GPAW calculations with PBE0@PBE gave the ionisation energy, electron affinity and minimum direct gap of the 7 sheets that contain germanium in the table. Before the property calculations, each structure was relaxed with rev-vdW-DF2.

```
crystal	form	ionisation energy (eV)	electron affinity (eV)	minimum direct gap (eV)
GeSnTe2	single layer	4.986	3.3	1.734
GeSe	single layer	5.071	2.9	2.217
GeSnSeS	2 layers	5.215	3.3	1.961
GeSnBi4Te8	2 layers	5.344	3.9	1.414
GeS	4 layers	5.574	3.0	2.590
GeI2	3 layers	6.474	3.1	3.450
GeSnO2	single layer	6.579	3.4	3.673
```

A higher ionisation energy generally goes with a larger minimum direct gap here, though not in every case. Not every pair fits. Although the ionisation energy of GeSnBi4Te8 is higher than that of GeSe (5.344 eV, 5.071 eV), its minimum direct gap, 1.414 eV, is smaller than the 2.217 eV of GeSe. GeSnO2 has the largest minimum direct gap in the table (3.673 eV), and GeSnBi4Te8 has the smallest minimum direct gap (1.414 eV).